## On the effective hole masses of crystals that contain oxygen

The following table lists 10 crystals that contain oxygen together with their effective hole masses, values that were obtained from r2SCAN+rVV10 calculations carried out in the unnamed code. The geometries were not relaxed anew here, but taken from an earlier relaxation with r2SCAN. The column of mean atomic masses stands apart from the rest, as these values follow from the formula rather than from the calculations.

```
crystal    structure  mean atomic mass (u)  hole mass (mₑ)
Al2GeO4F2       Pnma                  25.4             2.1
TaVMoO8           Cm                  41.4             2.3
TiSnO3        P2_1/m                  42.9             1.3
KScHf2O6        Amm2                  53.7             1.8
KHf2FeO6        Amm2                  54.8             1.8
LaMnPO        P4/nmm                  60.2             0.7
KLaHf2O6        Amm2                  63.1             1.4
LaMnAsO       P4/nmm                  71.2             0.5
LaMnSbO       P4/nmm                  82.9             0.4
LaMnBiO       P4/nmm                 104.7             0.3
```

On the whole, crystals with a larger effective hole mass tend to have a lower mean atomic mass, although the tendency is not without exceptions. An exception can be seen in KHf2FeO6 compared with TiSnO3, since KHf2FeO6 has a larger effective hole mass (1.8 mₑ as opposed to 1.3 mₑ) but a higher mean atomic mass (54.8 u as opposed to 42.9 u). The largest effective hole mass in the table is found for TaVMoO8, namely 2.3 mₑ, and the smallest for LaMnBiO, namely 0.3 mₑ. A steady decline in the effective hole mass is found along LaMnPO 0.7 mₑ, LaMnAsO 0.5 mₑ, LaMnSbO 0.4 mₑ, LaMnBiO 0.3 mₑ, where one element is exchanged for the next one down its group. The 4 crystals that contain manganese have a mean effective hole mass of 0.5 mₑ, while the remaining ones have a mean of 1.8 mₑ. Whether all of these crystals can be prepared is not something these calculations reveal, and several of them exist so far only on paper.